The table below lists the lattice parameter c, band gap, volume per atom and net spin moment per atom of 7 crystals of space group Cc, all calculated with PBEsol in the unnamed plane-wave code.

\begin{tabular}{lrrrr}
\hline
crystal & c (Å) & band gap (eV) & volume per atom (Å³) & net moment per atom (μB) \\
\hline
FeNi2C & 5.0520 & 0.00 & 9.592 & 0.6 \\
Fe2NiC & 5.0870 & 0.00 & 9.526 & 0.9 \\
VNiAsO6 & 5.4665 & 0.87 & 12.515 & 0.2 \\
VCoAsO6 & 5.5025 & 0.19 & 12.802 & 0.3 \\
VCuAsO6 & 5.5049 & 0.00 & 12.869 & 0.1 \\
VNiSbO6 & 5.5948 & 0.24 & 13.584 & 0.2 \\
MnFeP2 & 6.4901 & 0.00 & 11.179 & 0.4 \\
\hline
\end{tabular}

Broadly speaking, the volume per atom falls as the net spin moment per atom rises, though there are some exceptions. VCoAsO6 goes against this. Its net spin moment per atom is larger than that of VNiAsO6 (0.3 μB against 0.2 μB), yet its volume per atom is larger (12.802 Å³ against 12.515 Å³). Of the crystals in the table, Fe2NiC has the largest net spin moment per atom (0.9 μB) and VCuAsO6 has the smallest net spin moment per atom (0.1 μB).

The calculations say nothing about whether all these crystals can be made, and a number of them exist only on paper.